This table holds density of states near the Fermi level and defect formation energy for 15 point defects in crystals that contain scandium. The values come from PBEsol calculations in Quantum ESPRESSO.

\begin{tabular}{lrrrr}
\hline
crystal & crystal structure & defect & DOS within 0.4 eV of the Fermi level (states/eV per atom) & defect formation energy (eV) \\
\hline
ScZrCu2 & P4/mmm & Zr vacancy, cell of 31 atoms & 1.0 & 2.04 \\
NaScCdHg & P4mm & Sc-on-Cd antisite, cell of 32 atoms & 0.8 & 0.78 \\
LiSc2Co & Heusler & Sc-on-Li antisite, cell of 32 atoms & 0.7 & 0.84 \\
ScSe & NiAs type & O interstitial, cell of 37 atoms & 0.6 & -2.82 \\
ScRuB & P-62m & Ru vacancy, cell of 26 atoms & 0.6 & 2.06 \\
ScInPt & P-62m & In-on-Sc antisite, cell of 27 atoms & 0.5 & 1.65 \\
ScAlAg2 & Heusler & Sc vacancy, cell of 31 atoms & 0.4 & 1.72 \\
CsScBr2Cl & Cmmm & Sc vacancy, +2.25\% biaxial strain in the (110) plane, cell of 29 atoms & 0.4 & -0.81 \\
Sc2CO & R-3m & Sc vacancy, cell of 27 atoms & 0.3 & 7.06 \\
YSc3AlInAs6 & Pmm2 & As vacancy (site 5 of 6), cell of 23 atoms & 0.3 & 2.30 \\
ScP & rock salt & Sc interstitial, cell of 33 atoms & 0.2 & 6.43 \\
ScTaB4 & Pmmm & Ta vacancy, cell of 23 atoms & 0.2 & 5.30 \\
ScN & I4/mmm & N vacancy, +1.6\% biaxial strain in the (001) plane, cell of 31 atoms & 0.2 & 3.55 \\
YSc5N6 & P-3m1 & N vacancy (site 2 of 3), cell of 35 atoms & 0.1 & 3.28 \\
YSc2N3 & P-3m1 & N interstitial, cell of 25 atoms & 0.1 & 2.96 \\
\hline
\end{tabular}

Crystals with a higher defect formation energy mostly have a lower density of states near the Fermi level. One exception: the Zr vacancy in ScZrCu2 has a higher defect formation energy than the Sc vacancy in CsScBr2Cl (2.04 eV against −0.81 eV), while its density of states near the Fermi level is higher (1.0 states/eV per atom against 0.4 states/eV per atom). The 3 crystals that contain nitrogen have a mean density of states near the Fermi level of 0.1 states/eV per atom, the others one of 0.5 states/eV per atom. The density of states near the Fermi level of the Zr vacancy in ScZrCu2 is 1.0 states/eV per atom, that of the Ru vacancy in ScRuB 0.6 states/eV per atom, although their defect formation energy is nearly the same (2.04 eV against 2.06 eV). The pure elements serve as the reservoir for exchanged atoms, and every defect is neutral.